For 13 crystals that contain sulfur, the table gives the densities as calculated with LDA+U. The calculations were run in VASP. Unlike the other columns, the mean atomic mass was not calculated but taken from the formula.

```
crystal            mean atomic mass (u)  density (g/cm³)
ZnAu2SnS4 (I-42m)                  88.3              6.8
MoSO (P4/nmm)                      48.0              5.9
CdS (wurtzite)                     72.2              5.0
ZnAu2GeS4 (I-42m)                  82.5              6.8
AlGa2Cu3S6 (C2/m)                  45.8              4.2
Mg2TeS (P-4m2)                     52.1              3.2
LiTiS2 (P-3m1)                     29.7              3.2
Cu2WSe2S2 (Fmm2)                   76.1              6.0
Sc2Ti2S7 (C2/m)                    37.3              2.7
GeSO (P4/nmm)                      40.2              5.1
SnSO (P4/nmm)                      55.6              6.1
Al2GaCu3S6 (C2/m)                  42.2              3.9
PbSO (P4/nmm)                      85.1              8.5
```

On the whole, the mean atomic mass tends to be higher where the density is higher. This does not hold for GeSO and Mg2TeS. Although GeSO has a higher density, 5.1 g/cm³ against 3.2 g/cm³, its mean atomic mass of 40.2 u is lower than the 52.1 u of Mg2TeS. It might seem that Mg2TeS, with the heavier atoms, should be denser than GeSO. It is less dense, though, because its atoms take up more room, at 26.75 Å³ per atom compared with 13.09 Å³. The lowest density belongs to Sc2Ti2S7, at 2.7 g/cm³. The highest belongs to PbSO, at 8.5 g/cm³.

These results don't settle whether the crystals can be made. Some of them exist only on paper.